## Density and mean nearest-neighbour distance of crystals of space group Pnnm

We calculated the density and mean nearest-neighbour distance of 6 crystals of space group Pnnm with PET-OMAD-S, using UPET, and the results are collected in the table. The mean atomic mass comes straight from the formula and is not an outcome of the calculations.

| crystal | density (g/cm³) | mean atomic mass (u) | mean nearest-neighbour distance (Å) |
|---|---|---|---|
| CuPtSn2 | 10.7 | 124 | 2.632 |
| FeSb2 | 8.6 | 100 | 2.530 |
| FeAs2 | 7.7 | 69 | 2.333 |
| FeP2 | 5.3 | 39 | 2.213 |
| SiC | 3.1 | 20 | 1.738 |
| CaF2 | 2.8 | 26 | 2.241 |

There is a tendency here: where the mean nearest-neighbour distance is larger, the mean atomic mass is mostly higher as well. CaF2 does not fit this tendency: its mean nearest-neighbour distance is larger than that of FeP2 (2.241 Å against 2.213 Å), yet its mean atomic mass is lower (26 u against 39 u).